We calculated the Poisson's ratio, longitudinal speed of sound and estimated Vickers hardness of 9 crystals of three elements. The method was PBEsol+D3. The calculations ran in SIESTA 5.4.2.

<table>
<tr><th>crystal</th><th>structure</th><th>Poisson's ratio</th><th>longitudinal speed of sound (km/s)</th><th>estimated Vickers hardness (GPa)</th></tr>
<tr><td>In3AsP2</td><td>C222_1</td><td>0.3028</td><td>4.5</td><td>4.39</td></tr>
<tr><td>GaAlN2</td><td>P3m1</td><td>0.2633</td><td>8.6</td><td>17.01</td></tr>
<tr><td>Ga3InAs4</td><td>P-43m</td><td>0.2736</td><td>4.7</td><td>5.64</td></tr>
<tr><td>Ga3BAs4</td><td>P-43m</td><td>0.2404</td><td>5.3</td><td>7.79</td></tr>
<tr><td>GaAlSb2</td><td>P3m1</td><td>0.2703</td><td>4.4</td><td>4.52</td></tr>
<tr><td>In3AsP2</td><td>Imm2</td><td>0.3028</td><td>4.5</td><td>4.41</td></tr>
<tr><td>Al3AsP2</td><td>Imm2</td><td>0.2769</td><td>7.0</td><td>6.50</td></tr>
<tr><td>Al2SbAs</td><td>P3m1</td><td>0.2802</td><td>5.2</td><td>4.93</td></tr>
<tr><td>Ga3AlAs4</td><td>P-43m</td><td>0.2598</td><td>5.1</td><td>6.30</td></tr>
</table>

GaAlN2 has the highest estimated Vickers hardness, with 17.01 GPa. In3AsP2 (C222_1) has the lowest, with 4.39 GPa. The estimated Vickers hardness and the longitudinal speed of sound tend to rise together. There may be exceptions. The tendency does not hold for GaAlSb2 and In3AsP2 (C222_1). The estimated Vickers hardness of GaAlSb2 is 4.52 GPa, that of In3AsP2 (C222_1) is 4.39 GPa. The longitudinal speed of sound of GaAlSb2 is 4.4 km/s, that of In3AsP2 (C222_1) is 4.5 km/s, so it is lower for GaAlSb2.